## Results for films that contain tellurium: ionisation energy and minimum direct gap

I ran HSE06 calculations in VASP 6.6.1 for 16 films that contain tellurium, and the table gives their ionisation energy and minimum direct gap. Before these calculations, I relaxed the crystal structures with PBEsol.

```
crystal          crystal structure                     film  ionisation energy (eV)  minimum direct gap (eV)
LiSbTe2(10-10)               P-3m1                   11.1 Å                     5.2                     1.39
Ge3Te2S(010)                    Cm                    4.0 Å                     5.0                     1.32
In2TeS(100)                 Pmn2_1                    8.4 Å                     5.8                     1.52
HgTe(110)              zinc blende                    9.2 Å                     5.3                     1.25
HfPtSn2Te8(110)                  –  11 Å, Hf at the surface                     5.2                     0.59
ZnCdTe2(11-20)                P3m1                    4.4 Å                     6.1                     3.29
CdHgTeS(11-20)                P3m1                    6.6 Å                     6.1                     2.16
Zn3Te2Se(10-10)                  –  11 Å, Se at the surface                     5.9                     2.52
BaTe3(100)                 P-42_1m                   11.9 Å                     5.4                     1.56
Mg5TeS4(100)                 I-4m2                    6.2 Å                     5.5                     2.69
ZrInAgTe3(010)              P2_1/m                    4.1 Å                     5.7                     1.68
GaAgTe2(110)                 I-42d                    8.9 Å                     5.7                     2.11
BaAl2Te4(100)                 I422                   16.9 Å                     5.9                     2.41
Ge2TeS(010)                     Cm                   10.0 Å                     4.9                     1.00
Hg2TeS(11-20)                 P3m1                    8.8 Å                     5.8                     1.54
Zn2TeS(11-20)                 P3m1                    4.0 Å                     6.5                     3.91
```

At the top of the ionisation energy range is Zn2TeS(11-20) with 6.5 eV, and at the bottom is Ge2TeS(010) with 4.9 eV. Where the minimum direct gap is larger, the ionisation energy is mostly higher too.

The tendency does not hold for Mg5TeS4(100) and In2TeS(100). With 2.69 eV against 1.52 eV, Mg5TeS4(100) has the larger minimum direct gap, but its ionisation energy, 5.5 eV, is lower than that of In2TeS(100), 5.8 eV. I found a further exception in Zn3Te2Se(10-10) and CdHgTeS(11-20). The minimum direct gap of Zn3Te2Se(10-10) is larger (2.52 eV versus 2.16 eV for CdHgTeS(11-20)), but its ionisation energy is lower than that of CdHgTeS(11-20) (5.9 eV versus 6.1 eV).